Crystals with the half-Heusler structure that contain bismuth: computed elastic constant C12, lattice parameter a and Debye temperature

The following elastic constant C12, lattice parameter a and Debye temperature of 7 crystals with the half-Heusler structure that contain bismuth were calculated with VASP 6.6.1 at the r2SCAN level.

| crystal | C12 (GPa) | a (Å) | elastic Debye temperature (K) |
|---|---|---|---|
| NbFeBi | 89 | 6.046 | 304.85 |
| YNiBi | 41 | 6.456 | 290.44 |
| InNiBi | 53 | 6.384 | 206.09 |
| LuNiBi | 48 | 6.361 | 269.60 |
| YPdBi | 60 | 6.691 | 244.59 |
| ScNiBi | 55 | 6.216 | 322.15 |
| GdNiBi | 36 | 6.496 | 259.60 |

Where the Debye temperature is higher, the lattice parameter a is mostly smaller. The tendency does not hold for GdNiBi and InNiBi. With a higher Debye temperature (259.60 K against 206.09 K), GdNiBi still has a larger lattice parameter a (6.496 Å against 6.384 Å). ScNiBi has the highest Debye temperature in the table (322.15 K), and InNiBi has the lowest Debye temperature (206.09 K).